Notes on maximum gap near the Fermi level, distance to the site's neighbours, maximum atomic spin moment and change in volume per atom of point defects in crystals that contain magnesium

I used VASP with r2SCAN to calculate the maximum gap near the Fermi level, distance to the site's neighbours, maximum atomic spin moment and change in volume per atom of the 11 point defects in crystals that contain magnesium in this table.

```
crystal,crystal structure,defect,max. gap near the Fermi level (eV),mean distance to neighbours (Å),max. spin moment of an atom (μB),change in volume (%)
MgTe,wurtzite,"As-doped, cell of 36 atoms",2.9,2.62,0.23,-1.1
MgCr4CoO8,F-43m,12.5% N,0.7,1.95,2.90,-0.9
MgZnGeO4,Imma,"Cu-doped, cell of 28 atoms",0.8,2.08,0.69,-0.2
MgZn2O3,R3,"Cu-doped, cell of 24 atoms",0.8,1.98,0.69,-0.1
Mg2ZnO3,P-6m2,8.33% Cu,1.4,2.06,0.66,0.0
Ca3LiMgB3N6,R-3m,"O-doped, cell of 28 atoms",1.3,1.35,0.14,0.3
MgCdTe2,P3m1,"Bi-doped, cell of 36 atoms",1.3,2.87,0.25,0.4
MgZnO2,Cm,"Mn-doped, cell of 36 atoms",1.1,2.04,4.43,0.7
Mg2SiSnO6,R3,"Al-doped, cell of 40 atoms",4.3,1.92,0.06,1.3
MgTiO3,R-3,16.7% N,1.6,2.11,0.57,2.6
Mg3SeS2,P3m1,"Bi-doped, cell of 24 atoms",1.3,2.78,0.35,4.2
```

The maximum gap near the Fermi level ranges from 0.7 eV for MgCr4CoO8 with 12.5% N to 4.3 eV for Al-doped Mg2SiSnO6. Sorting by maximum gap near the Fermi level roughly reverses the order by maximum atomic spin moment, since larger maximum gaps near the Fermi level tend to come with smaller maximum atomic spin moments. MgTiO3 with 16.7% N and O-doped Ca3LiMgB3N6 go against this. MgTiO3 with 16.7% N has the larger maximum gap near the Fermi level of the two, 1.6 eV compared with 1.3 eV, but its maximum atomic spin moment, 0.57 μB, is larger than the 0.14 μB of O-doped Ca3LiMgB3N6.